Band gap and density of crystals that contain sulfur

Calculated with PBEsol in the unnamed plane-wave code, the band gap and density of 12 crystals that contain sulfur are summarized in the following table.

| crystal | band gap (eV) | density (g/cm³) |
|---|---|---|
| PtS (P4_2/m) | 0.27 | 11.22 |
| SnS2 (Fd-3m) | 1.06 | 4.37 |
| RbLiZnS2 (I-4m2) | 2.54 | 3.52 |
| BiS (zinc blende) | 0.00 | 6.02 |
| PbS (zinc blende) | 0.63 | 5.67 |
| VCu3S4 (P-43m) | 1.05 | 4.08 |
| CaS (rock salt) | 2.16 | 2.68 |
| GeS2 (P4_2/nmc) | 1.01 | 3.28 |
| RuS2 (CdI2 type) | 0.00 | 5.70 |
| BaS (Imm2) | 2.65 | 3.37 |
| BaS (zinc blende) | 2.67 | 3.36 |
| MnS (zinc blende) | 0.00 | 4.87 |

- Of all entries, PtS has the highest density (11.22 g/cm³) and CaS the lowest (2.68 g/cm³).
- There is a clear tendency for the band gap to be smaller in crystals whose density is higher.
- One departure from this trend involves RbLiZnS2 and GeS2: although the density of RbLiZnS2 is higher (3.52 g/cm³ versus 3.28 g/cm³), its band gap, 2.54 eV, is larger than that of GeS2, 1.01 eV.
- Nor does the tendency hold for PtS and RuS2. Here the density of PtS, 11.22 g/cm³, is higher than the 5.70 g/cm³ of RuS2, but the corresponding band gap values are 0.27 eV and 0.00 eV, so the band gap of PtS is larger.